The table lists the ionisation energy and mean nearest-neighbour distance of 9 single layers that contain sulfur, calculated with WC in SIESTA.

| crystal | ionisation energy (eV) | mean nearest-neighbour distance (Å) |
|---|---|---|
| ZrHfSn2S8 | 6.63 | 2.54 |
| HfSn3S8 | 6.62 | 2.58 |
| ZrSn3S8 | 6.62 | 2.58 |
| TiSn3S8 | 6.47 | 2.53 |
| ZrSnS4 | 6.44 | 2.56 |
| ZrHf2S6 | 6.38 | 2.54 |
| InS | 6.33 | 2.54 |
| Zr2TiS6 | 6.09 | 2.48 |
| TaNbWS6 | 5.82 | 2.44 |

Crystals with a larger mean nearest-neighbour distance tend to have a higher ionisation energy as well. Exceptions exist. One is ZrSnS4, whose mean nearest-neighbour distance of 2.56 Å is larger than the 2.54 Å of ZrHfSn2S8, while its ionisation energy of 6.44 eV is lower than the 6.63 eV of ZrHfSn2S8.